### Results for crystals that contain calcium: mean nearest-neighbour distances

This memo collects calculated mean nearest-neighbour distances for 13 crystals that contain calcium. The calculations were run with SevenNet-l3i5 in SevenNet. The mean atomic mass is taken from the formula of each crystal and was not calculated.

```
crystal	mean atomic mass (u)	mean nearest-neighbour distance (Å)
Ca3SiN (Pm-3m)	32.47	2.61
CaNb2PbO6 (P4/mmm)	52.91	2.20
CaSiB12 (P4/mmm)	14.13	1.86
Ca2TaGaO6 (I4/m)	42.68	2.08
CaTi2PbO6 (P4/mmm)	43.90	2.11
CaSnO3 (cubic perovskite)	41.36	2.20
CaMn2Sb2 (P-3m1)	78.69	2.84
CaCo2As2 (I4/mmm)	61.56	2.50
CaZrMn2Co2 (Imm2)	59.84	2.58
CaVO3 (cubic perovskite)	27.80	2.08
BaCa2AsP (P4mm)	64.68	2.87
SrCaZr2O6 (I-42m)	40.61	2.20
Ca3SbP (Pmm2)	54.59	2.92
```

At the upper end of the mean nearest-neighbour distance values is Ca3SbP, with 2.92 Å. At the lower end is CaSiB12, with 1.86 Å. In most cases, a larger mean nearest-neighbour distance goes together with a higher mean atomic mass. One exception: Ca3SiN has a larger mean nearest-neighbour distance than CaNb2PbO6 (2.61 Å against 2.20 Å), while the mean atomic mass of Ca3SiN is lower (32.47 u against 52.91 u).